The values in this table are gap between filled and empty levels and maximum atomic spin moment for 7 silver-doped crystals that contain oxygen, calculated in SIESTA 5.4.2 at the PBEsol level. The atomic positions and cell shapes were taken from a prior r2SCAN relaxation.

| crystal | crystal structure | defect | gap between filled and empty levels (eV) | max. spin moment of an atom (μB) |
|---|---|---|---|---|
| SiO2 | Ibam | Ag-doped, cell of 54 atoms | 0.18 | 0.173 |
| HfPbO3 | R3c | Ag-doped, cell of 30 atoms | 0.05 | 0.189 |
| MgZn2O3 | P3m1 | Ag-doped, cell of 48 atoms | 0.00 | 0.294 |
| MgCd3O4 | Amm2 | Ag-doped, cell of 32 atoms | 0.12 | 0.307 |
| Ge2SnO6 | C2 | Ag-doped, cell of 36 atoms | 0.41 | 0.307 |
| MgZnO2 | P3m1 | Ag-doped, cell of 36 atoms | 0.00 | 0.350 |
| CaSO4 | Cmcm | Ag-doped, cell of 48 atoms | 0.15 | 0.426 |

The mean gap between filled and empty levels is 0.04 eV for the 3 crystals that contain magnesium and 0.20 eV for all the others. In this table there is no clear relation between the maximum atomic spin moment and the gap between filled and empty levels.